Here are 8 crystals that contain zirconium, each with its mean nearest-neighbour distance and formation energy. The numbers come from calculations with r2SCAN, run in VASP 6.6.1.

```json
[
  {"crystal": "ZrTi2MoC4 (P2/m)", "mean nearest-neighbour distance (Å)": 2.1868, "formation energy (eV/atom)": -0.77},
  {"crystal": "ZrTiSi4 (P2/c)", "mean nearest-neighbour distance (Å)": 2.5675, "formation energy (eV/atom)": -0.49},
  {"crystal": "Zr2HfMoN4 (C2/m)", "mean nearest-neighbour distance (Å)": 2.2100, "formation energy (eV/atom)": -1.63},
  {"crystal": "ZrWMo2N4 (P2/m)", "mean nearest-neighbour distance (Å)": 2.1830, "formation energy (eV/atom)": -0.74},
  {"crystal": "ZrHf2NbSi4 (Pmm2)", "mean nearest-neighbour distance (Å)": 2.6596, "formation energy (eV/atom)": -0.46},
  {"crystal": "Zr3As4 (I-43d)", "mean nearest-neighbour distance (Å)": 2.7884, "formation energy (eV/atom)": -1.08},
  {"crystal": "Ba2ZrHfO6 (Fm-3m)", "mean nearest-neighbour distance (Å)": 2.2584, "formation energy (eV/atom)": -3.70},
  {"crystal": "Zr3Hf2C5 (R-3m)", "mean nearest-neighbour distance (Å)": 2.3350, "formation energy (eV/atom)": -1.11}
]
```

There is no clear link between the formation energy and the mean nearest-neighbour distance in these crystals.

Computing a crystal's properties does not show that it can be made. Several of these crystals exist only on paper.